Calculations with r2SCANh in VASP give the band gaps for the 10 crystals that contain molybdenum in the table below. We did not relax the structures with the same method: that step had already been done with PBE+D3(BJ). The mean atomic mass column is read off the formula of each crystal and was not calculated. It should be remembered that not all of these crystals are known to be makeable. Calculations of this kind cannot settle that, and some exist only on paper.

| crystal | band gap (eV) | mean atomic mass (u) |
|---|---|---|
| MoTeSe (P-6m2) | 1.08 | 100.84 |
| Mo4Te2Se3S3 (P3m1) | 0.79 | 81.01 |
| MoO3 (Ama2) | 3.29 | 35.99 |
| MoSeS (P3m1) | 0.89 | 68.99 |
| TiMoN2F4 (Amm2) | 2.58 | 30.98 |
| MoS2 (R3m) | 1.36 | 53.36 |
| MoSeS (P-3m1) | 1.23 | 68.99 |
| MoGeN2F4 (Amm2) | 3.74 | 34.07 |
| WMoSe4 (P-6m2) | 1.34 | 99.28 |
| MoTeSe (P3m1) | 0.90 | 100.84 |

The mean atomic mass and the band gap tend to move in opposite directions: crystals with a higher mean atomic mass usually have a smaller band gap. One exception: MoTeSe (P-6m2) has a higher mean atomic mass than Mo4Te2Se3S3 (100.84 u against 81.01 u), while its band gap is larger (1.08 eV against 0.79 eV).

The band gap ranges from 0.79 eV for Mo4Te2Se3S3 up to 3.74 eV for MoGeN2F4. Averaged over the 6 crystals that contain selenium, the band gap is 1.04 eV, compared with 2.74 eV for the remaining crystals.